Computed elastic constant C33 and Poisson's ratio for crystals that contain tin

This table gives the elastic constant C33 and Poisson's ratio of 8 crystals that contain tin. All values were calculated with SevenNet-l3i5+D3(BJ) using SevenNet.

\begin{tabular}{lrr}
\hline
crystal & C33 (GPa) & Poisson's ratio \\
\hline
TiSnO3 (P4mm) & 65.23 & 0.27 \\
ZnSnO3 (R3m) & 155.23 & 0.39 \\
SiSnS4 (P-4m2) & 21.53 & 0.29 \\
SnSb2Te2Se2 (R3m) & 50.29 & 0.33 \\
MgSnO2 (I4mm) & 89.23 & 0.35 \\
Sn4SeS7 (P3m1) & 28.08 & 0.27 \\
CeCuSnH (P-3m1) & 81.71 & 0.33 \\
SnSe2 (CdI2 type) & 25.65 & 0.28 \\
\hline
\end{tabular}

I obtain the highest elastic constant C33 for ZnSnO3, with 155.23 GPa, and the lowest for SiSnS4, with 21.53 GPa. In general, the elastic constant C33 is higher where the Poisson's ratio is higher, though not in every case. For SiSnS4 and TiSnO3, the trend is reversed: SiSnS4 has the higher Poisson's ratio of the two (0.29 and 0.27), but the elastic constant C33 of SiSnS4 (21.53 GPa) is lower than that of TiSnO3 (65.23 GPa).